### Fermi velocity and density of states near the Fermi level across crystals that contain lithium

Table of Fermi velocity and density of states near the Fermi level for 17 crystals that contain lithium. The calculations were done in FLEUR with LDA. All geometries had been relaxed with PBEsol before this step. For the mean atomic mass, the formula is all we need, so it isn't a result of the calculations.

```
crystal            mean Fermi velocity (×10⁵ m/s)  DOS within 0.2 eV of the Fermi level (states/eV per atom)  mean atomic mass (u)
LiGa2Pd (Heusler)                          10.454                                                       0.23                  63.2
LiAu (NiAs type)                            8.241                                                       0.25                 102.0
LiAu (CsCl type)                           10.708                                                       0.26                 102.0
Li2AuGe (F-43m)                             9.701                                                       0.26                  70.9
Li2AgSn (F-43m)                            10.141                                                       0.26                  60.1
Li2AgPb (F-43m)                            10.099                                                       0.27                  82.2
Li2AgGe (F-43m)                             9.454                                                       0.27                  48.6
Li2PdSb (F-43m)                             8.151                                                       0.31                  60.5
Li2AlAg (F-43m)                             9.901                                                       0.32                  37.2
Li2GaRh (F-43m)                             7.733                                                       0.33                  46.6
Li2CdAg (F-43m)                             9.183                                                       0.36                  58.5
LiIn2Ir (Heusler)                           8.912                                                       0.37                 107.2
Li2InPd (F-43m)                             8.872                                                       0.37                  58.8
LiGa2Ir (Heusler)                           7.809                                                       0.41                  84.7
Li3Sb (P4/mmm)                              5.434                                                       0.47                  35.6
LiHf2 (I4/mmm)                              4.225                                                       0.57                 121.3
LiSc2Rh (Heusler)                           4.041                                                       0.63                  49.9
```

Roughly speaking, density of states near the Fermi level runs against Fermi velocity: a higher Fermi velocity mostly goes with a lower density of states near the Fermi level. Compare Li2AlAg with LiAu (NiAs type): Fermi velocity is 9.901 ×10⁵ m/s and 8.241 ×10⁵ m/s, density of states near the Fermi level is 0.32 states/eV per atom and 0.25 states/eV per atom. So Li2AlAg has the higher Fermi velocity but the higher density of states near the Fermi level. LiAu (CsCl type) comes out with the highest Fermi velocity, 10.708 ×10⁵ m/s. The lowest Fermi velocity belongs to LiSc2Rh, at 4.041 ×10⁵ m/s.